The numbers below are calculated, not measured: mean nearest-neighbour distance and minimum direct gap for 16 crystals of space group Cm, obtained with PBE+D3(BJ) in VASP. Keep in mind that the mean atomic mass comes from the formula, not from the calculations.

| crystal | mean atomic mass (u) | mean nearest-neighbour distance (Å) | minimum direct gap (eV) |
|---|---|---|---|
| Bi3AsSe6 | 117.57 | 2.7897 | 0.266 |
| HfPt2Se5S | 110.62 | 2.5147 | 0.677 |
| Hf4Se5S3 | 100.42 | 2.5804 | 0.387 |
| Mg4I5Br3 | 80.95 | 2.7797 | 3.640 |
| Ga4Te2SeS | 80.64 | 2.4723 | 0.536 |
| Ga6Te2Se3S | 78.54 | 2.4668 | 0.643 |
| WMo2Se2S4 | 73.55 | 2.4261 | 1.373 |
| Zr2SeS3 | 59.60 | 2.5439 | 0.436 |
| Ga5InS6 | 54.65 | 2.3549 | 1.411 |
| Al4As3P | 45.46 | 2.4086 | 1.712 |
| LiAlBr2Cl2 | 44.10 | 2.4075 | 3.300 |
| Al2InBN4 | 29.45 | 1.7788 | 1.678 |
| ScAl2BN4 | 20.72 | 1.7643 | 2.058 |
| Al2GaB3N6 | 20.01 | 1.6105 | 2.218 |
| AlB3PN3 | 16.55 | 1.5479 | 1.398 |
| AlB2N3 | 15.10 | 1.5515 | 2.279 |

On the whole, mean atomic mass and mean nearest-neighbour distance rise together here. Where the mean atomic mass is higher, the mean nearest-neighbour distance is usually larger as well. For HfPt2Se5S and Mg4I5Br3, the mean atomic mass is 110.62 u and 80.95 u, and the mean nearest-neighbour distance is 2.5147 Å and 2.7797 Å. Here the crystal with the higher mean atomic mass has the smaller mean nearest-neighbour distance, against the tendency. Of all the entries, AlB3PN3 has the smallest mean nearest-neighbour distance (1.5479 Å), while Bi3AsSe6 has the largest (2.7897 Å).